Table of mean nearest-neighbour distance and density: crystals of space group Cm

We ran MACE-MPA-0 calculations in MACE for 19 crystals of space group Cm, and the table shows the resulting mean nearest-neighbour distance and density. Keep in mind that the mean atomic mass comes from the chemical formula, not from the calculations.

```
crystal      mean atomic mass (u)  mean nearest-neighbour distance (Å)  density (g/cm³)
Al4InBN6                    26.47                                1.809             4.15
MgCoO2                      28.81                                1.988             3.91
Al4GaP5                     33.25                                2.377             2.66
Y2ScBN4                     36.20                                1.785             3.42
Si3Ge2                      45.90                                2.384             3.55
Ti5Se3S                     56.48                                2.540             5.24
CoNiCu                      60.39                                2.465             8.91
Ta3Si4Ge2C5                 61.46                                1.977             8.08
TaNb3V2C3                   66.40                                2.116             8.43
Ta3Nb4VN8                   67.34                                2.189            10.44
TaNb2N3                     68.13                                2.219            10.36
Cd5SeS4                     76.93                                2.587             4.73
Zn2InAgSe4                  83.67                                2.524             5.28
Ga3InSbAs3                  83.81                                2.532             5.22
HfFe5Ge2Sn2                 84.04                                2.541             8.63
Zn2CdTe2Se                  96.22                                2.599             5.37
K2Pt4Se3S3                  99.30                                2.553             6.57
AlGa2In2Sb5                100.49                                2.715             5.19
CdHg3Te2SeS                135.05                                2.697             6.83
```

As a rule of thumb for this set, the larger the mean nearest-neighbour distance, the higher the mean atomic mass, with some exceptions. One exception is Al4GaP5. Its mean nearest-neighbour distance is larger than that of Ta3Si4Ge2C5 (2.377 Å against 1.977 Å), yet its mean atomic mass is lower (33.25 u against 61.46 u). Ti5Se3S likewise does not follow the tendency when set against TaNb2N3. With 2.540 Å, its mean nearest-neighbour distance is larger than the 2.219 Å of TaNb2N3, while its mean atomic mass is lower, at 56.48 u compared with 68.13 u. If you sort by mean nearest-neighbour distance, AlGa2In2Sb5 comes out on top with 2.715 Å, while Y2ScBN4 sits at the bottom with 1.785 Å.